We calculate the density and volume per atom of 12 crystals that contain iridium with r2SCAN, running VASP, and collect the results in this table. The formula alone fixes the mean atomic mass, so this column is not a calculated result.

| crystal | structure | density (g/cm³) | mean atomic mass (u) | volume per atom (Å³) |
|---|---|---|---|---|
| NbVIr2O8 | Cmm2 | 8.4 | 55 | 10.80 |
| CaIrO3 | Cmcm | 8.2 | 56 | 11.39 |
| Co3IrSi4 | R3 | 8.8 | 60 | 11.32 |
| CoIr2Si6 | Immm | 7.9 | 68 | 14.27 |
| Ti4IrW3Si8 | Pm | 8.4 | 72 | 14.27 |
| TiIrSi2 | P2_1/m | 8.7 | 74 | 14.16 |
| Al2Ir | I4_1/amd | 8.8 | 82 | 15.53 |
| Al4RhIr3 | Im-3m | 12.2 | 98 | 13.37 |
| TiIr | CsCl type | 13.3 | 120 | 15.00 |
| RhIr3Sb4Se4 | R3 | 10.2 | 124 | 20.14 |
| GaIr2Ge | P2_1/c | 14.5 | 132 | 15.03 |
| Hf2Ir | I4/mcm | 15.4 | 183 | 19.75 |

The volume per atom ranges from 10.80 Å³ for NbVIr2O8 to 20.14 Å³ for RhIr3Sb4Se4. The data show a tendency for the volume per atom to follow the mean atomic mass, so crystals with a higher mean atomic mass mostly show a larger volume per atom. Al4RhIr3 breaks the pattern relative to CoIr2Si6. Its mean atomic mass is higher (98 u against 68 u), while its volume per atom is smaller (13.37 Å³ against 14.27 Å³). Some of these crystals exist only on paper, and the calculations do not show whether all of them can be made.